In the table, calculated values of the net spin moment per atom and volume per atom are given for 8 crystals that contain gadolinium. The calculations were performed with VASP at the PBE+U level.

```
crystal              net moment per atom (μB)  volume per atom (Å³)
Gd3Cd8Ir4 (Fm-3m)                        1.48                  20.9
Na2GdSi4 (Ima2)                          1.07                  22.0
GdCo3RuB (P6/mmm)                        0.94                  12.9
Gd2Zn3Fe14C2 (C2/m)                      0.61                  12.9
GdMn8Fe4 (I4/mmm)                        0.24                  12.7
GdRuSiGe (Immm)                          0.01                  18.9
EuGd3B24 (P4/mmm)                        0.01                  10.0
Gd2AgC10 (Cmmm)                          0.00                  11.5
```

Among the crystals listed, the volume per atom is largest for Na2GdSi4, at 22.0 Å³, and smallest for EuGd3B24, at 10.0 Å³. The net spin moment per atom and the volume per atom are found to rise together in most cases. Not every pair fits. For GdCo3RuB the net spin moment per atom is 0.94 μB and the volume per atom is 12.9 Å³. For GdRuSiGe they are 0.01 μB and 18.9 Å³. The volume per atom of GdCo3RuB is smaller, although its net spin moment per atom is larger.